Crystals that contain indium and their calculated effective hole mass, effective electron mass and band gap

For 11 crystals that contain indium, the effective hole mass, effective electron mass and band gap were obtained from PBE calculations carried out in CP2K 2026.2, and the results are compiled below. Prior to these calculations, all structures were relaxed with r2SCAN. The mean atomic mass column is determined by the formula of each crystal, not by the calculations.

\begin{tabular}{lrrrr}
\hline
crystal & hole mass (mₑ) & electron mass (mₑ) & band gap (eV) & mean atomic mass (u) \\
\hline
Al7Ga2InSb6As4 (Pm) & 0.13 & 0.064 & 0.4 & 73.67 \\
AlGaIn4N6 (Cm) & 0.20 & 0.078 & 0.5 & 53.34 \\
Al5In2As6P (Cm) & 0.22 & 0.094 & 1.2 & 60.36 \\
Al2InAs2P (I-4m2) & 0.20 & 0.104 & 1.2 & 58.27 \\
Al4In2SbAs3P2 (Cm) & 0.20 & 0.106 & 0.8 & 62.17 \\
GaInBN3 (P3m1) & 0.35 & 0.172 & 1.0 & 39.56 \\
Al2Ga3InN6 (Cm) & 0.60 & 0.200 & 1.9 & 38.50 \\
AlInO3 (P6\_3/mmc) & 1.46 & 0.276 & 2.3 & 37.96 \\
YAl4InN6 (Cm) & 1.34 & 0.302 & 2.4 & 32.97 \\
Sc2InBN4 (P3m1) & 0.60 & 0.304 & 1.1 & 33.95 \\
Y2ScAl8InN12 (Cm) & 1.48 & 0.398 & 2.8 & 30.06 \\
\hline
\end{tabular}

The upper end of the effective hole mass range is occupied by Y2ScAl8InN12 (1.48 mₑ) and the lower end by Al7Ga2InSb6As4 (0.13 mₑ). In most cases, the mean atomic mass is lower where the effective hole mass is larger.

This tendency is not followed by Al5In2As6P and AlGaIn4N6. Although the effective hole mass of Al5In2As6P is larger (0.22 mₑ against 0.20 mₑ), its mean atomic mass of 60.36 u is higher than the 53.34 u of AlGaIn4N6. The 4 crystals that contain arsenic show a mean effective hole mass of 0.19 mₑ, compared with 0.86 mₑ for the remaining ones.